Using VASP at the rev-vdW-DF2 level, we calculated the outward shift of the neighbours, defect formation energy and maximum shift of a host atom of 9 point defects in crystals that contain tellurium. The results are tabulated below.

| crystal | crystal structure | defect | mean outward shift of neighbours (Å) | defect formation energy (eV) | max. shift of a host atom (Å) |
|---|---|---|---|---|---|
| WMoTe2S2 | P-6m2 | W vacancy, cell of 23 atoms | 0.07 | 5.33 | 0.1 |
| Mo2TeSeS2 | P3m1 | S vacancy (site 1 of 2), cell of 23 atoms | -0.02 | 3.55 | 0.1 |
| Mo2TeSe3 | P3m1 | Se vacancy (site 1 of 3), cell of 23 atoms | -0.04 | 3.25 | 0.0 |
| W3MoTe3Se5 | P3m1 | Te-on-W antisite (site 2 of 3), cell of 36 atoms | 0.30 | 3.23 | 0.6 |
| NbWTe2Se2 | P-6m2 | Se vacancy, cell of 23 atoms | 0.21 | 2.57 | 0.5 |
| NbMoTeSe3 | P3m1 | Se vacancy (site 2 of 3), +0.8% biaxial strain in the (0001) plane, cell of 23 atoms | 0.20 | 2.55 | 0.2 |
| NbWTe4 | P-6m2 | W-on-Nb antisite, cell of 24 atoms | -0.05 | 1.05 | 0.1 |
| GeBiSbTe4 | R3m | Te-on-Sb antisite, cell of 28 atoms | 0.04 | 0.89 | 0.1 |
| W2Te3Se | P3m1 | Te-on-Se antisite, cell of 24 atoms | 0.06 | 0.63 | 0.1 |

In terms of outward shift of the neighbours, the extremes are the Te-on-W antisite in W3MoTe3Se5 (0.30 Å) and the W-on-Nb antisite in NbWTe4 (-0.05 Å). There is a broad tendency for a larger outward shift of the neighbours to go with a larger maximum shift of a host atom. The Se vacancy in Mo2TeSe3 and the W-on-Nb antisite in NbWTe4 go against this tendency. The Se vacancy in Mo2TeSe3 has the larger outward shift of the neighbours (-0.04 Å against -0.05 Å), yet its maximum shift of a host atom is smaller (0.0 Å against 0.1 Å). Each defect is neutral, and its energy assumes that atoms are exchanged with the pure elements.